Calculated band gap, ionisation energy and electron affinity for 7 films with (100) faces follow. Method: LDA, program: CP2K. All structures were relaxed with PBEsol before these calculations.

<table>
<tr><th>crystal</th><th>crystal structure</th><th>film</th><th>band gap (eV)</th><th>ionisation energy (eV)</th><th>electron affinity (eV)</th></tr>
<tr><td>Cs2S3(100)</td><td>Cmc2_1</td><td>7.6 Å</td><td>1.55</td><td>4.3</td><td>2.709</td></tr>
<tr><td>NaLaCd4P4(100)</td><td>P2/m</td><td>14.0 Å</td><td>0.80</td><td>4.5</td><td>3.748</td></tr>
<tr><td>Ga3Bi2P(100)</td><td>Imm2</td><td>8.5 Å</td><td>0.58</td><td>4.6</td><td>4.059</td></tr>
<tr><td>GaAlN2(100)</td><td>Pmn2_1</td><td>4.7 Å</td><td>1.64</td><td>5.8</td><td>4.121</td></tr>
<tr><td>Al2Ga2P3Cl3(100)</td><td>–</td><td>10 Å, P at the surface</td><td>1.20</td><td>5.7</td><td>4.482</td></tr>
<tr><td>InAlN2(100)</td><td>Pmn2_1</td><td>6.6 Å</td><td>1.30</td><td>5.9</td><td>4.559</td></tr>
<tr><td>Zr3S2O4(100)</td><td>–</td><td>8 Å, S at the surface</td><td>1.21</td><td>6.7</td><td>5.511</td></tr>
</table>

- Of all entries, Zr3S2O4(100) shows the largest electron affinity (5.511 eV) and Cs2S3(100) the smallest (2.709 eV).
- A higher ionisation energy generally goes with a larger electron affinity, though not in every case.
- An exception: GaAlN2(100) has a higher ionisation energy than Al2Ga2P3Cl3(100) (5.8 eV, 5.7 eV), while its electron affinity of 4.121 eV is smaller than the 4.482 eV of Al2Ga2P3Cl3(100).